Calculated with optB86b-vdW in VASP, the Fermi velocity and density of states near the Fermi level of 9 crystals of space group R3m are collected in the table below. Structures used here had been relaxed beforehand with PBE. Mean atomic mass in the table comes from the chemical formula, not from the calculations.

| crystal | mean Fermi velocity (×10⁵ m/s) | DOS within 0.2 eV of the Fermi level (states/eV per atom) | mean atomic mass (u) |
|---|---|---|---|
| Si3C | 6.454 | 0.189 | 24 |
| Si2GeC | 6.917 | 0.226 | 35 |
| TiNbCN | 6.113 | 0.357 | 42 |
| CaSiGe | 4.309 | 0.189 | 47 |
| ZnGeAsP | 4.252 | 0.234 | 61 |
| ZnCoTeO | 2.313 | 0.513 | 67 |
| TiAlWC | 3.245 | 0.607 | 68 |
| HfAlWC | 3.919 | 0.456 | 100 |
| TaAlWC | 3.765 | 0.750 | 101 |

Mean atomic mass and Fermi velocity tend to move in opposite directions here, with some exceptions. Against the tendency, HfAlWC shows a higher mean atomic mass than ZnCoTeO (100 u vs. 67 u), while its Fermi velocity is higher (3.919 ×10⁵ m/s vs. 2.313 ×10⁵ m/s). For the 3 entries that contain silicon, the mean Fermi velocity comes to 5.893 ×10⁵ m/s. For the rest it is 3.934 ×10⁵ m/s.